Computed electron affinity, ionisation energy and band gap across films that contain arsenic

This brief covers 12 films that contain arsenic. Their electron affinity, ionisation energy and band gap were calculated with PBEsol, run in VASP 6.6.1.

```
crystal            crystal structure                    film  electron affinity (eV)  ionisation energy (eV)  band gap (eV)
HfCdAs2O8(100)                 I-4m2                   6.9 Å                   4.881                     7.6          2.727
AlAs(110)                zinc blende                  10.1 Å                   4.668                     5.4          0.688
GaIn4SbAs4(11-20)                R3m                   6.5 Å                   4.575                     4.9          0.276
In5SbAs4(11-20)                  R3m                   6.6 Å                   4.540                     4.9          0.319
AuAsTe2(11-20)                  P3m1                   7.0 Å                   4.481                     4.6          0.167
Al3AsP2(100)                    Imm2                   7.8 Å                   4.436                     5.6          1.208
InBAs2(11-20)                    R3m                   7.6 Å                   4.349                     4.8          0.443
GaIn2As3(010)                   Imm2                  12.6 Å                   4.277                     4.8          0.498
Ga5InAs6(010)                     Cm                  18.2 Å                   4.227                     4.9          0.658
AlIn2As3(100)                  I-4m2                   8.4 Å                   4.048                     5.0          0.976
Cd2SbAs(010)                       –  8 Å, Sb at the surface                   3.940                     4.4          0.472
Ga3AsPN(010)                      Cm                   7.3 Å                   3.859                     5.4          1.508
```

The band gap and the ionisation energy broadly move together: crystals with a larger band gap generally have a higher ionisation energy. For Cd2SbAs(010) and GaIn4SbAs4(11-20) the order is different: Cd2SbAs(010) has the larger band gap (0.472 eV versus 0.276 eV), while its ionisation energy (4.4 eV) is lower than that of GaIn4SbAs4(11-20) (4.9 eV). The 3 crystals that contain antimony have a mean band gap of 0.356 eV, against 0.986 eV for the others.